Calculations with VASP at the r2SCAN+rVV10 level have now been completed for 10 crystals of space group P3m1, and the table gives their densities of states near the Fermi level. Relaxation of the structures had been done with rev-vdW-DF2 before this step. Only the mean atomic mass does not come from the calculations, since it follows directly from the formula.

| crystal | mean atomic mass (u) | DOS within 0.2 eV of the Fermi level (states/eV per atom) |
|---|---|---|
| PtWTe2S2 | 116.37 | 0.490 |
| HfWTe4 | 145.46 | 0.303 |
| HfWSe4 | 113.04 | 0.275 |
| HfWS4 | 81.76 | 0.251 |
| CdPbPCl | 96.51 | 0.238 |
| MoSnSe2S2 | 72.79 | 0.228 |
| Ti3Se5S | 63.39 | 0.209 |
| GaInBiN | 101.88 | 0.187 |
| SiC | 20.05 | 0.162 |
| Al2In2AsN3 | 50.07 | 0.098 |

As a rule, a higher density of states near the Fermi level goes along with a higher mean atomic mass in this table. Against this trend, HfWS4 has a higher density of states near the Fermi level than GaInBiN (0.251 states/eV per atom and 0.187 states/eV per atom), but its mean atomic mass of 81.76 u is lower than the 101.88 u of GaInBiN. With one element moving down its group, the density of states near the Fermi level rises throughout: HfWS4 0.251 states/eV per atom, HfWSe4 0.275 states/eV per atom, HfWTe4 0.303 states/eV per atom. Of the crystals listed, 4 contain tungsten. Their mean density of states near the Fermi level is 0.330 states/eV per atom, while the remaining ones average 0.187 states/eV per atom. Some of these crystals exist only on paper, and calculations like these do not tell whether all of them can be made.